**Properties of films with (100) faces: surface energy, mean nearest-neighbour distance and work function**

For 11 films with (100) faces, the surface energy, mean nearest-neighbour distance and work function were calculated with r2SCAN+D3(BJ), using the unnamed plane-wave code, and are collected in the table.

```
crystal        crystal structure    film  surface energy (J/m²)  mean nearest-neighbour distance (Å)  work function (eV)
ZrAl3(100)                I4/mmm   6.0 Å                   2.08                                 2.82                4.37
Li2Mg(100)                  Cmcm   7.3 Å                   0.75                                 2.80                3.33
InAu3Sb2(100)             I4/mmm   7.9 Å                   0.92                                 2.76                4.69
BaCu2As2(100)             I4/mmm   8.4 Å                   0.88                                 2.57                4.16
TiSi2(100)                  Fddd   9.5 Å                   2.60                                 2.46                3.95
Hf4N3(100)                I4/mmm  11.2 Å                   2.01                                 2.21                2.79
Cu2PS4(100)                I-42m  13.3 Å                   0.53                                 2.10                6.01
Sc4InN5(100)                C2/m   9.2 Å                   3.82                                 2.08                3.48
IrO2(100)               P4_2/mnm   4.5 Å                   2.47                                 1.93                6.03
Mg3RuC4(100)                Immm   3.4 Å                   1.45                                 1.76                2.83
SiC(100)                    C2/m   5.0 Å                   2.14                                 1.68                4.49
```

No clear relation between the work function and the mean nearest-neighbour distance is seen in this table. At the top of the range in work function stands IrO2(100) with 6.03 eV. At the bottom stands Hf4N3(100) with 2.79 eV.